# Computed values of Fermi velocity, elastic constant C12, Young's modulus and transverse speed of sound in crystals that contain tin

Each row of the table is one of 8 crystals that contain tin. The columns hold Fermi velocity, elastic constant C12, Young's modulus and transverse speed of sound. These were obtained from calculations with PBEsol in CP2K 2026.2.

```json
[
  {"crystal": "AuSn", "structure": "P4/mmm", "mean Fermi velocity (×10⁵ m/s)": 12.017, "C12 (GPa)": 83.83, "Young's modulus (GPa)": 24.60, "transverse speed of sound (km/s)": 0.84},
  {"crystal": "PdSn2", "structure": "fluorite", "mean Fermi velocity (×10⁵ m/s)": 9.342, "C12 (GPa)": 65.96, "Young's modulus (GPa)": 59.43, "transverse speed of sound (km/s)": 1.63},
  {"crystal": "AuPd2Sn", "structure": "P4/mmm", "mean Fermi velocity (×10⁵ m/s)": 4.338, "C12 (GPa)": 132.15, "Young's modulus (GPa)": 105.60, "transverse speed of sound (km/s)": 1.71},
  {"crystal": "RhSn2", "structure": "fluorite", "mean Fermi velocity (×10⁵ m/s)": 7.381, "C12 (GPa)": 77.89, "Young's modulus (GPa)": 76.58, "transverse speed of sound (km/s)": 1.82},
  {"crystal": "IrSn2", "structure": "fluorite", "mean Fermi velocity (×10⁵ m/s)": 7.034, "C12 (GPa)": 87.50, "Young's modulus (GPa)": 97.95, "transverse speed of sound (km/s)": 1.84},
  {"crystal": "CuPd2Sn", "structure": "P4/mmm", "mean Fermi velocity (×10⁵ m/s)": 6.822, "C12 (GPa)": 129.65, "Young's modulus (GPa)": 138.85, "transverse speed of sound (km/s)": 2.21},
  {"crystal": "SrAlSn", "structure": "P-6m2", "mean Fermi velocity (×10⁵ m/s)": 6.973, "C12 (GPa)": 43.42, "Young's modulus (GPa)": 62.34, "transverse speed of sound (km/s)": 2.39},
  {"crystal": "LiCo2Sn", "structure": "Heusler", "mean Fermi velocity (×10⁵ m/s)": 2.788, "C12 (GPa)": 108.03, "Young's modulus (GPa)": 163.71, "transverse speed of sound (km/s)": 2.85}
]
```

As a rule, the elastic constant C12 is higher in crystals whose Young's modulus is higher. The tendency does not hold for every pair. For SrAlSn, the Young's modulus is higher than for AuSn (62.34 GPa and 24.60 GPa), but the elastic constant C12 is lower (43.42 GPa and 83.83 GPa). Of all crystals in the table, AuPd2Sn has the highest elastic constant C12, with 132.15 GPa. SrAlSn has the lowest, with 43.42 GPa.